Crystals of 5 elements: effective hole masses

Calculated with BLYP in SIESTA 5.4.2: effective hole masses for 7 crystals of 5 elements. Before these runs, each structure was relaxed with PBEsol. The mean atomic mass is fixed by the formula and is not a result of the runs.

```
crystal	structure	hole mass (mₑ)	mean atomic mass (u)
SrHfTiPbO6	Pmmm	0.503	61.72
Na8Tl2Br2ClF7	Pm	0.787	46.05
Na8Tl2Br2Cl3F5	Pm	0.895	47.69
CaH2CS3Cl	C2/m	1.120	23.22
Na8Tl2Br2Cl7F	Pm	1.267	50.98
ZrHfW2N4O4	Cm	1.881	63.12
MgZnAlGa3O8	R3m	2.563	32.42
```

Mean atomic mass and effective hole mass are not clearly related here. Effective hole mass averages 1.017 mₑ over the 4 crystals that contain chlorine and 1.649 mₑ over the remaining ones. The largest effective hole mass belongs to MgZnAlGa3O8 (2.563 mₑ), the smallest effective hole mass to SrHfTiPbO6 (0.503 mₑ).